### Table of net spin moment per atom and band gap for crystals that contain chromium

Using VASP 6.6.1 with HSE06, we calculated the net spin moment per atom and band gap of 8 crystals that contain chromium. Here are the numbers. The crystal structures used here had been relaxed beforehand with r2SCAN+rVV10.

| crystal | structure | net moment per atom (μB) | band gap (eV) |
|---|---|---|---|
| Cr2TeI2O | Pmm2 | 1.033 | 0.00 |
| Cr2SI2O | Pmm2 | 1.000 | 1.52 |
| VCrP2Se8 | C2 | 0.417 | 1.04 |
| CrClO | Pmmn | 1.000 | 3.21 |
| CrSb2F12 | P-1 | 0.267 | 2.10 |
| ZrCrSe4 | P2/m | 0.413 | 0.00 |
| CrCl3 | R-3 | 0.750 | 3.83 |
| CrSBr | Pmmn | 1.000 | 1.73 |

The largest net spin moment per atom in the table belongs to Cr2TeI2O (1.033 μB), and the smallest to CrSb2F12 (0.267 μB). The band gap does not follow the net spin moment per atom in any obvious way here. On average, the net spin moment per atom is 1.011 μB for the 3 crystals that contain oxygen and 0.569 μB for all others.